Volume per atom and density of states near the Fermi level of crystals of three elements

We list below the volume per atom and density of states near the Fermi level of 10 crystals of three elements. None of these numbers is measured: all come from HSE12s calculations run in the unnamed plane-wave code.

| crystal | structure | volume per atom (Å³) | DOS within 0.2 eV of the Fermi level (states/eV per atom) |
|---|---|---|---|
| Cu4AgSn | C2 | 14.8 | 0.214 |
| V2Zn5Al | C222 | 15.4 | 0.271 |
| TaMo3N4 | P-3m1 | 9.9 | 0.271 |
| TiTaSi4 | F222 | 14.1 | 0.210 |
| TaWMo4 | Cmmm | 15.8 | 0.384 |
| SrRhAs | P6_3/mmc | 23.0 | 0.806 |
| SrCu2O3 | Cmmm | 13.1 | 0.227 |
| Al2NiCu | Heusler | 12.4 | 0.173 |
| SrPdAs | P6_3/mmc | 23.7 | 0.424 |
| Zr3WSi2 | Fmm2 | 17.6 | 0.514 |

As a rule of thumb, a larger volume per atom goes with a higher density of states near the Fermi level in this table, with some exceptions. One exception: TiTaSi4 has a larger volume per atom than TaMo3N4 (14.1 Å³ against 9.9 Å³), while its density of states near the Fermi level is lower (0.210 states/eV per atom against 0.271 states/eV per atom). The mean density of states near the Fermi level is 0.205 states/eV per atom for the 3 crystals that contain copper and 0.411 states/eV per atom for all the others. Of all the crystals in the table, SrRhAs has the highest density of states near the Fermi level, 0.806 states/eV per atom, and Al2NiCu the lowest, 0.173 states/eV per atom.